Lattice parameter a and elastic constant C12 of crystals with the Heusler structure that contain silicon

The data set contains 6 crystals with the Heusler structure that contain silicon. For each, the lattice parameter a and elastic constant C12 were calculated with PBE, using GPAW 26.7.0.

```
crystal  a (Å)  C12 (GPa)
MnFe2Si  5.600      237.3
MnNi2Si  5.701      183.8
RuWSi2   6.008      175.2
MnCo2Si  5.641      175.2
Ru2SiAs  6.029      167.3
Ru2SiGe  5.978      127.8
```

Crystals with a higher elastic constant C12 tend to have a smaller lattice parameter a, although the relation is not strict. The tendency does not hold for MnNi2Si and MnCo2Si. Although the elastic constant C12 of MnNi2Si is higher (183.8 GPa compared with 175.2 GPa), its lattice parameter a, 5.701 Å, is larger than that of MnCo2Si, 5.641 Å. Averaged over the 3 crystals that contain ruthenium, the elastic constant C12 is 156.8 GPa, while the remaining crystals average 198.8 GPa. Within the table, the elastic constant C12 is highest for MnFe2Si, at 237.3 GPa, and lowest for Ru2SiGe, at 127.8 GPa.